## Crystals that contain niobium and their calculated density, minimum optical phonon frequency and effective hole mass

Below are the density, minimum optical phonon frequency and effective hole mass of 6 crystals that contain niobium. All values were calculated at the LDA level with VASP 6.6.1.

```
crystal    structure  density (g/cm³)  min. optical phonon at Γ (cm⁻¹)  hole mass (mₑ)
NbAlO4          Cmmm             5.05                            58.44             1.6
ScNbO4         P-4m2             5.44                          -129.53             1.2
TaNbB2O8       I-4m2             6.76                           143.64             1.8
NbAlPb2O6     P4/mmm             8.83                           -84.61             0.4
NbSbC2           R3m             5.48                            76.29             0.5
TaNbN2          Imm2            11.93                           198.71             0.2
```

There is a general tendency for the effective hole mass to be smaller in crystals whose density is higher, with some departures. One departure from the trend: TaNbB2O8 has a higher density than ScNbO4 (6.76 g/cm³ versus 5.44 g/cm³), while its effective hole mass is larger (1.8 mₑ versus 1.2 mₑ). At the upper end of the effective hole mass values is TaNbB2O8 with 1.8 mₑ. At the lower end is TaNbN2 with 0.2 mₑ. Although the density is almost identical for ScNbO4 (5.44 g/cm³) and NbSbC2 (5.48 g/cm³), the effective hole mass differs markedly: 1.2 mₑ against 0.5 mₑ.

The negative frequencies in this table are imaginary frequencies written in the usual way, and they show that the structure is unstable in this particular form.